**Maximum zone-centre phonon frequency without LO shift, elastic constant C33 and Young's modulus of crystals that contain strontium**

The table lists the maximum zone-centre phonon frequency without LO shift, elastic constant C33 and Young's modulus of 10 crystals that contain strontium, calculated with PET-MAD-S 1.6 in UPET 0.3.1.

| crystal | max. phonon at Γ, no LO shift (cm⁻¹) | C33 (GPa) | Young's modulus (GPa) |
|---|---|---|---|
| NaSr2CBr (P4mm) | 337 | 34.4 | 34.0 |
| Sr2TlAsI2 (P-6m2) | 167 | 49.0 | 28.3 |
| KSr2AsCl2 (P-6m2) | 206 | 55.1 | 31.5 |
| NaSr2AsI2 (P-6m2) | 190 | 56.4 | 25.3 |
| SrMgSe2 (R-3m) | 267 | 98.3 | 79.9 |
| Sr2PH (P4/mmm) | 875 | 101.4 | 68.4 |
| BaSrMg4P4 (P-3m1) | 365 | 103.1 | 99.7 |
| Sr6SiSN2 (P4/mmm) | 459 | 104.0 | 72.4 |
| SrCa2F6 (P-3m1) | 386 | 131.0 | 100.8 |
| SrHfB2C2 (P-3m1) | 869 | 305.6 | 395.6 |

Among the listed crystals, the Young's modulus of SrHfB2C2 is highest and that of NaSr2AsI2 is lowest, with 395.6 GPa and 25.3 GPa respectively. Crystals with a higher elastic constant C33 tend to have a higher Young's modulus as well. Against this tendency, the Young's modulus of NaSr2AsI2 (25.3 GPa) is lower than that of NaSr2CBr (34.0 GPa), even though the elastic constant C33 of NaSr2AsI2 (56.4 GPa) is higher than that of NaSr2CBr (34.4 GPa).